This table brings together the shortest interatomic distances of 10 crystals of three elements. The numbers come from calculations with PBEsol in the unnamed plane-wave code. The mean atomic mass listed for each crystal is fixed by its formula and is not an outcome of the calculations.

```
crystal                    shortest distance (Å)  mean atomic mass (u)
MgNi3C (Pm-3m)                              1.89                    42
YMn6Sn6 (P6/mmm)                            2.69                    87
Zr2BSe (P6_3/mmc)                           2.41                    68
SrRuO3 (Imma)                               1.98                    47
TlCdI3 (cubic perovskite)                   2.90                   139
CaCuO2 (Cmmm)                               1.93                    34
Mg3PbO (Pm-3m)                              2.19                    59
In2Ni3Se2 (R-3m)                            2.27                    81
RbCaH3 (cubic perovskite)                   2.24                    26
NaLaO2 (R-3m)                               2.42                    48
```

- At the top of the range, the shortest interatomic distance of TlCdI3 is largest, at 2.90 Å. At the bottom sits MgNi3C, with 1.89 Å.
- The shortest interatomic distance and the mean atomic mass follow each other fairly well. A larger shortest interatomic distance usually means a higher mean atomic mass.
- An exception to this trend shows up with RbCaH3 and MgNi3C. Although RbCaH3 has the larger shortest interatomic distance of the two (2.24 Å against 1.89 Å), its mean atomic mass is lower, at 26 u against 42 u.
- NaLaO2 does not follow the tendency either. Its shortest interatomic distance of 2.42 Å is larger than the 2.27 Å of In2Ni3Se2, while its mean atomic mass of 48 u is lower than that of In2Ni3Se2, which is 81 u.
- In2Ni3Se2 and RbCaH3 have nearly the same shortest interatomic distance (2.27 Å and 2.24 Å), but their values of mean atomic mass differ clearly: 81 u against 26 u.